Below, the product of resistivity and mean free path and Drude plasma energy are listed for 6 elemental crystals. These values were obtained from calculations with AM05 in Elk 10.4.9. Before these calculations, the structures were relaxed with PBE.

```
crystal   resistivity × mean free path (×10⁻¹⁶ Ω m²)  Drude plasma energy (eV)
Pt (fcc)                                        3.55                      8.52
Mo (bcc)                                        6.14                      8.48
Cu (fcc)                                        6.78                      8.85
Li (bcc)                                        9.38                      6.72
K (bcc)                                        22.26                      4.17
Rb (bcc)                                       25.68                      3.74
```

A tendency can be seen for the Drude plasma energy to be lower where the product of resistivity and mean free path is larger. This does not hold for Cu and Pt. The product of resistivity and mean free path of Cu is larger (6.78 ×10⁻¹⁶ Ω m² against 3.55 ×10⁻¹⁶ Ω m²), but its Drude plasma energy is higher, at 8.85 eV against 8.52 eV. Of all crystals listed, Rb has the largest product of resistivity and mean free path, at 25.68 ×10⁻¹⁶ Ω m², and Pt the smallest, at 3.55 ×10⁻¹⁶ Ω m².